This table holds calculated formation energies for 10 crystals that contain aluminium. The calculations were done in Quantum ESPRESSO 7.5 at the PBEsol level. The mean atomic mass is given by the formula of each crystal and was not computed.

\begin{tabular}{lrrr}
\hline
crystal & structure & mean atomic mass (u) & formation energy (eV/atom) \\
\hline
Al2Sn & P6\_222 & 58 & 0.152 \\
ZnAl2 & Immm & 40 & 0.029 \\
Al4Ga2Sb5As & Cm & 78 & -0.151 \\
AlGaIn8As10 & Pm & 88 & -0.211 \\
ScAlIn4As4N2 & P3m1 & 72 & -0.215 \\
Al2Ni2Cu & I4/mmm & 47 & -0.388 \\
Al6Ni4CuPt & Pm & 55 & -0.641 \\
InAlN2 & Pna2\_1 & 42 & -0.760 \\
HfAlPd2 & I4/mmm & 105 & -0.841 \\
Y2Sc2AlN5 & R-3m & 36 & -1.747 \\
\hline
\end{tabular}

Sorting the crystals by mean atomic mass does not bring the formation energy into any recognisable order. The 3 crystals that contain nitrogen have a mean formation energy of -0.907 eV/atom. For the others, the mean is -0.293 eV/atom. No crystal in the table exceeds the formation energy of Al2Sn, which is 0.152 eV/atom, and none falls below that of Y2Sc2AlN5, which is -1.747 eV/atom.